Results for crystals that contain indium: Fermi velocity and density of states near the Fermi level

For 6 crystals that contain indium, Fermi velocity and density of states near the Fermi level were calculated with r2SCAN+D3(BJ) in GPAW and are tabulated below. Structures were relaxed beforehand with PBEsol. The column of mean atomic mass needs no calculation, since the formula fixes it.

| crystal | structure | mean Fermi velocity (×10⁵ m/s) | mean atomic mass (u) | DOS within 0.2 eV of the Fermi level (states/eV per atom) |
|---|---|---|---|---|
| InCuSn | I4mm | 11.501 | 99.0 | 0.389 |
| GaIn2 | I4/mmm | 12.125 | 99.8 | 0.372 |
| LiInSe | P4/mmm | 7.228 | 66.9 | 0.322 |
| In2Cu | antifluorite | 13.192 | 97.7 | 0.318 |
| InAg | P4/mmm | 12.354 | 111.3 | 0.313 |
| GaInAsN | P3m1 | 4.519 | 68.4 | 0.264 |

Values of density of states near the Fermi level run from 0.264 states/eV per atom (GaInAsN) up to 0.389 states/eV per atom (InCuSn). Here the mean atomic mass and the density of states near the Fermi level are not clearly related.